For 12 point defects in crystals that contain ruthenium, the density of states near the Fermi level and change in volume per atom were calculated with PBEsol in VASP. The values are collected in the following table.

| crystal | crystal structure | defect | DOS within 0.4 eV of the Fermi level (states/eV per atom) | change in volume (%) |
|---|---|---|---|---|
| PtRu2 | R32 | 25% Ni | 1.103 | −2.496 |
| NiRu2 | P-3m1 | 12.5% Co | 1.317 | −2.401 |
| Ir3Ru7 | P3m1 | 14.3% Mn | 0.887 | −1.893 |
| ZrRuP | Pnma | 25% O | 0.631 | −1.453 |
| IrRu | WC type | 12.5% Fe | 0.951 | −0.890 |
| Ru | hcp | 6.25% Cu, +1.6% biaxial strain in the (0001) plane | 0.935 | −0.349 |
| ScRu | CsCl type | Nb-doped, cell of 32 atoms | 0.779 | −0.237 |
| TiRuMo2N2 | Imm2 | 25% W | 0.547 | 0.221 |
| RuSi | CsCl type | 3.12% Pd | 0.198 | 0.433 |
| RhRu9 | P-6m2 | 11.1% Pd | 0.918 | 0.886 |
| RuBiO3 | R3c | 12.5% Pd | 0.545 | 1.076 |
| Ti5NbRu6 | I4/mmm | 20% Hf | 0.534 | 2.639 |

Among these crystals, Ti5NbRu6 with 20% Hf has the largest change in volume per atom, at 2.639 %, and PtRu2 with 25% Ni the smallest, at −2.496 %. For most pairs of crystals, the one with the higher density of states near the Fermi level has the smaller change in volume per atom. One counterexample is RhRu9 with 11.1% Pd, whose density of states near the Fermi level of 0.918 states/eV per atom is higher than that of ZrRuP with 25% O (0.631 states/eV per atom). Its change in volume per atom of 0.886 % is nevertheless larger than the −1.453 % found for ZrRuP with 25% O.